**Computed values: distance to the site's neighbours, substitution energy and change in volume per atom of point defects in crystals that contain germanium**

Each row is one of 12 point defects in crystals that contain germanium. The distance to the site's neighbours, substitution energy and change in volume per atom come from calculations with PBEsol. The program was Quantum ESPRESSO.

| crystal | crystal structure | defect | mean distance to neighbours (Å) | substitution energy (eV) | change in volume (%) |
|---|---|---|---|---|---|
| Ti5Ge3 | P6_3/mcm | Ta-doped, cell of 32 atoms | 2.661 | 0.61 | 0.50 |
| LiPd2Ge | Heusler | Au-doped, cell of 32 atoms | 2.626 | 0.74 | 0.96 |
| Ge | diamond | In-doped, cell of 32 atoms | 2.570 | 0.67 | 1.52 |
| Si6Ge5C | P3m1 | Al-doped, cell of 36 atoms | 2.414 | 0.51 | 0.42 |
| Si3Ge7 | Imm2 | P-doped, cell of 30 atoms | 2.392 | 0.49 | 0.00 |
| MgGeAs2 | I-42d | Si-doped, cell of 32 atoms | 2.364 | -0.22 | -0.66 |
| SiGe | C2/m | Co-doped, cell of 32 atoms | 2.209 | 1.40 | -1.34 |
| Ti3GeC2 | P6_3/mmc | Nb-doped, cell of 48 atoms | 2.203 | 0.36 | 0.43 |
| GeSn | zinc blende | B-doped, cell of 32 atoms | 2.145 | 1.17 | -4.63 |
| ZnGeN2 | R3m | O-doped, −0.8% biaxial strain in the (0001) plane, cell of 28 atoms | 1.996 | -2.23 | 0.28 |
| Ge2SiN4 | I-42d | Ga-doped, cell of 28 atoms | 1.910 | 0.67 | 0.78 |
| Si2GeN4 | I-42d | Al-doped, cell of 28 atoms | 1.859 | 1.25 | 1.57 |

The highest substitution energy belongs to Co-doped SiGe, with 1.40 eV. The lowest substitution energy belongs to O-doped ZnGeN2, with -2.23 eV. Knowing the substitution energy of a crystal here does not help to guess its change in volume per atom.

The defect energies are for neutral defects. Atoms added or removed come from, or go to, the pure elements.